I used VASP 6.6.1 with PBE to calculate the density of states near the Fermi level, distance to the site's neighbours and substitution energy of 15 aluminium-doped crystals, and the table lists the results.

```
crystal     crystal structure                                                             defect  DOS within 0.4 eV of the Fermi level (states/eV per atom)  mean distance to neighbours (Å)  substitution energy (eV)
TaNbCo4                 F-43m                                         Al-doped, cell of 24 atoms                                                      1.452                             2.40                     -0.81
Hf2TiMoSi4                 Pm                                         Al-doped, cell of 32 atoms                                                      0.534                             2.68                      0.54
MoSiAs                 P4/nmm                                         Al-doped, cell of 24 atoms                                                      0.528                             2.58                     -0.17
YNi2Si2                I4/mmm                                         Al-doped, cell of 25 atoms                                                      0.527                             2.46                      0.66
NbC               zinc blende                                         Al-doped, cell of 32 atoms                                                      0.485                             2.05                      0.83
GeSb2Te4                 R-3m                                         Al-doped, cell of 28 atoms                                                      0.447                             2.88                     -0.70
Zr3Cu4Si2               P-62m                                         Al-doped, cell of 27 atoms                                                      0.432                             2.49                      1.10
TiSi2                    Fddd  Al-doped, +1% biaxial strain in the (001) plane, cell of 36 atoms                                                      0.398                             2.72                      0.40
NbSnS2               P6_3/mmc                                         Al-doped, cell of 32 atoms                                                      0.347                             2.70                      0.38
CoNi2RuSi8               P2/m                                         Al-doped, cell of 24 atoms                                                      0.322                             2.54                      2.45
Co3Ni2Si10               Immm                                         Al-doped, cell of 30 atoms                                                      0.269                             2.51                      3.32
Pd6Si2Ge                   P3                                         Al-doped, cell of 27 atoms                                                      0.263                             2.61                     -0.41
Si7C                       R3                                         Al-doped, cell of 32 atoms                                                      0.186                             2.47                     -0.32
LiB2C4                   Cmmm                                         Al-doped, cell of 28 atoms                                                      0.154                             2.08                      1.94
Cd3Se2S                 P-3m1                                         Al-doped, cell of 24 atoms                                                      0.080                             2.68                     -0.60
```

At 1.452 states/eV per atom, the density of states near the Fermi level of Al-doped TaNbCo4 is the highest in the set. The lowest density of states near the Fermi level belongs to Al-doped Cd3Se2S, with 0.080 states/eV per atom. In this table, the substitution energy and the density of states near the Fermi level show no clear relation to each other. Taking the 3 crystals that contain niobium as a group, I obtain a mean density of states near the Fermi level of 0.761 states/eV per atom, against 0.345 states/eV per atom for all other entries.

Each defect is neutral, and its energy is stated for atoms exchanged with the pure elements.